## Data on mean nearest-neighbour distance, elastic constant C13 and Young's modulus for crystals of space group R3m

This table contains calculated mean nearest-neighbour distance, elastic constant C13 and Young's modulus for 6 crystals of space group R3m. Method: PBEsol. Program: VASP.

```
crystal,mean nearest-neighbour distance (Å),C13 (GPa),Young's modulus (GPa)
TiNbC,2.120,115.4,90.9
ScAl2InN4,2.134,94.8,345.9
MgZn2BeS4,2.249,45.7,80.3
Zn5Te4Se,2.570,31.0,63.8
MgGaInSe4,2.532,30.0,42.7
AlGa2In2Sb5,2.687,26.7,62.3
```

TiNbC has the smallest mean nearest-neighbour distance in the table, at 2.120 Å. The largest mean nearest-neighbour distance, 2.687 Å, is found for AlGa2In2Sb5. A larger mean nearest-neighbour distance mostly goes with a lower elastic constant C13 in this set. The tendency does not hold in every case. Compare Zn5Te4Se and MgGaInSe4: the former has the larger mean nearest-neighbour distance (2.570 Å against 2.532 Å), but its elastic constant C13 is higher (31.0 GPa against 30.0 GPa).